# Effective electron masses of crystals of three elements

The 16 crystals of three elements in the table below were treated with LDA in SIESTA, and their calculated effective electron masses are listed. Unlike the other columns, the mean atomic mass is obtained from the formula rather than from the calculations.

```
crystal,structure,electron mass (mₑ),mean atomic mass (u)
Zn5HgTe6,Pm,0.06,107.76
TaBiC2,R3m,0.58,103.49
KBiS2,R-3m,0.22,78.05
PbZrO3,P4mm,0.31,69.28
Ga4Se3S,P3m1,0.13,68.48
BeHgS2,P3m1,0.12,68.43
LiBiO2,P-6m2,1.71,61.98
NaBiO3,R3c,0.51,55.99
CsK2Cl3,C2/m,0.40,52.91
In2Ge2O7,C2/m,0.23,44.26
Ga3InO6,R3,0.22,42.00
Ge2SnO6,C222,0.64,40.00
HfTi3O8,C222,0.60,37.51
Li4WO4,I4/mmm,1.42,30.62
Li8PtO6,R-3,3.15,23.11
AlBN2,Cm,0.71,16.45
```

Li8PtO6 shows the largest effective electron mass (3.15 mₑ) and Zn5HgTe6 the smallest (0.06 mₑ). In general, the mean atomic mass tends to be lower where the effective electron mass is larger. TaBiC2 and Ga3InO6 depart from this pattern: with 0.58 mₑ against 0.22 mₑ, TaBiC2 has the larger effective electron mass, yet its mean atomic mass of 103.49 u is higher than the 42.00 u found for Ga3InO6.